### Results for films with (100) faces that contain platinum: mean nearest-neighbour distance and surface energy

MACE calculations at the MACE-MPA-0 level provide the mean nearest-neighbour distance and surface energy listed here for 10 films with (100) faces that contain platinum.

```
crystal,crystal structure,film,mean nearest-neighbour distance (Å),surface energy (J/m²)
PtBi2(100),I4/mmm,6.8 Å,2.810,0.48
InPt2As(100),Pmn2_1,3.7 Å,2.535,0.60
NiPtGe(100),Pmmn,7.0 Å,2.382,1.11
BaPt4Si4(100),I4/m,8.4 Å,2.490,1.16
PtIrO4(100),P-42_1m,6.9 Å,1.959,1.40
PtSi(100),Pnma,11.2 Å,2.410,1.46
Ni4Pt(100),C2/m,3.6 Å,2.444,1.91
VCrPt4(100),C2/m,12.6 Å,2.693,2.04
Co4NiPt2(100),C2/m,4.2 Å,2.427,2.14
Pt3W(100),I4/mmm,9.8 Å,2.711,2.21
```

Across the table, knowing the mean nearest-neighbour distance of a crystal says little about its surface energy.